# Calculated c/a ratio and band gap for crystals that contain fluorine

The table lists c/a ratio and band gap for 6 crystals that contain fluorine. All values were calculated with r2SCAN in the unnamed plane-wave code.

```json
[
  {"crystal": "KF (NiAs type)", "c/a": 1.77, "band gap (eV)": 6.9},
  {"crystal": "RbBiF6 (R-3)", "c/a": 1.01, "band gap (eV)": 3.9},
  {"crystal": "CrF6 (R-3)", "c/a": 2.74, "band gap (eV)": 2.1},
  {"crystal": "CaClF (P4/nmm)", "c/a": 1.78, "band gap (eV)": 6.3},
  {"crystal": "CsBrF (I4/mmm)", "c/a": 4.64, "band gap (eV)": 2.9},
  {"crystal": "MgF2 (rutile)", "c/a": 0.66, "band gap (eV)": 8.1}
]
```

The data show an inverse tendency. A larger band gap generally comes with a smaller c/a ratio. KF and RbBiF6 are an example of an exception. Although the band gap of KF is larger, at 6.9 eV against 3.9 eV, its c/a ratio is larger, at 1.77 against 1.01. The c/a ratio is largest for CsBrF (4.64) and smallest for MgF2 (0.66).